For 11 films with (001) faces I ran HSE06@PBE calculations in GPAW 26.7.0. The table gives the resulting electron affinity, ionisation energy and minimum direct gap. The structures were relaxed beforehand with PBE.

```
crystal,crystal structure,film,electron affinity (eV),ionisation energy (eV),minimum direct gap (eV)
HfGeO4(001),I4_1/a,8.0 Å,3.55,8.8,5.48
ZrGeO4(001),I4_1/a,8.0 Å,3.32,8.8,5.60
SiO2(001),rutile,16.2 Å,3.73,8.1,4.40
MoPbO4(001),I4_1/a,9.2 Å,3.93,8.0,4.18
MgZnS2(001),–,"10 Å, Zn at the surface",5.11,6.3,2.57
SrTe2(001),Pa-3,15.9 Å,3.20,5.5,2.34
KSbS2(001),C2/c,5.9 Å,3.17,5.4,2.21
NaBiSe2(001),Fd-3m,12.1 Å,3.25,5.3,2.32
BaS(001),rock salt,16.1 Å,1.90,4.9,3.02
Ba2HfO4(001),I4/mmm,13.5 Å,0.84,4.8,4.14
YN(001),rock salt,9.8 Å,2.51,3.9,1.40
```

Where the ionisation energy is higher, the electron affinity is mostly larger as well. ZrGeO4(001) and MgZnS2(001) go against this. ZrGeO4(001) has the higher ionisation energy (8.8 eV against 6.3 eV), yet its electron affinity is smaller: 3.32 eV against 5.11 eV. I also find HfGeO4(001) and MoPbO4(001) out of line. With 8.8 eV for HfGeO4(001) and 8.0 eV for MoPbO4(001), HfGeO4(001) has the higher ionisation energy. Its electron affinity, 3.55 eV, is still smaller than that of MoPbO4(001), 3.93 eV. I split the table: 5 crystals contain oxygen, with a mean ionisation energy of 7.7 eV. The rest have a mean of 5.2 eV.